Using VASP 6.6.1 and the PBEsol method, we computed the Drude plasma energy, product of resistivity and mean free path and mean nearest-neighbour distance for 8 crystals that contain germanium, and the table gathers them in one place.

| crystal | Drude plasma energy (eV) | resistivity × mean free path (×10⁻¹⁶ Ω m²) | mean nearest-neighbour distance (Å) |
|---|---|---|---|
| SrAl2Ge2 (P-3m1) | 1.72 | 84.690 | 2.6715 |
| TiGe (Cmcm) | 2.72 | 23.663 | 2.5444 |
| VWSi2Ge2 (P4/mmm) | 3.28 | 21.340 | 2.6152 |
| LaMg2Ge2 (P-3m1) | 4.26 | 15.527 | 2.7982 |
| TaV2MoGe2 (P4mm) | 3.81 | 10.502 | 2.5508 |
| ZnInGe (half-Heusler) | 7.81 | 8.686 | 2.7766 |
| TaWGe (I4mm) | 5.98 | 8.346 | 2.7438 |
| NaGe3 (Cu3Au type) | 9.64 | 6.462 | 2.9898 |

Of all the crystals in the table, NaGe3 has the largest mean nearest-neighbour distance, at 2.9898 Å, and TiGe has the smallest, at 2.5444 Å. Crystals with a larger mean nearest-neighbour distance tend to have a higher Drude plasma energy as well. One exception is SrAl2Ge2. Its mean nearest-neighbour distance of 2.6715 Å is larger than the 2.5508 Å of TaV2MoGe2, but its Drude plasma energy, at 1.72 eV, is lower than that of TaV2MoGe2, at 3.81 eV.